**Computed maximum atomic spin moment, lattice parameter c and lattice parameter b for crystals of space group Ima2 that contain fluorine**

The table below lists the maximum atomic spin moment, lattice parameter c and lattice parameter b of 9 crystals of space group Ima2 that contain fluorine, as calculated with PBE+U in VASP. It should be kept in mind that the mean atomic mass follows from the composition and was not calculated.

| crystal | max. spin moment of an atom (μB) | mean atomic mass (u) | c (Å) | b (Å) |
|---|---|---|---|---|
| Na2FeHgF7 | 4.4 | 40 | 7.917 | 7.775 |
| Li2MnRhF7 | 4.6 | 28 | 7.867 | 6.794 |
| Li2CrCdF7 | 2.9 | 28 | 7.720 | 6.973 |
| Na2MnInF7 | 4.7 | 32 | 7.695 | 7.828 |
| Li2ZnCrF7 | 2.9 | 24 | 7.631 | 6.804 |
| Na2ScMnF7 | 4.7 | 25 | 7.615 | 7.782 |
| Na2InCoF7 | 2.8 | 32 | 7.536 | 7.763 |
| Li2MgCrF7 | 2.9 | 20 | 7.486 | 6.785 |
| Li2GaNiF7 | 1.8 | 25 | 7.457 | 6.784 |

The lattice parameter b ranges from 6.784 Å for Li2GaNiF7 to 7.828 Å for Na2MnInF7. As a rule, though not without exceptions, the crystals with the larger lattice parameter b are also those with the larger maximum atomic spin moment.

This does not hold for Na2InCoF7 and Li2MnRhF7. The lattice parameter b is 7.763 Å for Na2InCoF7 and 6.794 Å for Li2MnRhF7, whereas the maximum atomic spin moment is 2.8 μB for Na2InCoF7 and 4.6 μB for Li2MnRhF7, so that the maximum atomic spin moment of Na2InCoF7 is smaller. Li2MnRhF7 and Li2ZnCrF7 have almost equal lattice parameters b, 6.794 Å and 6.804 Å. Their maximum atomic spin moments, however, are clearly different: 4.6 μB and 2.9 μB.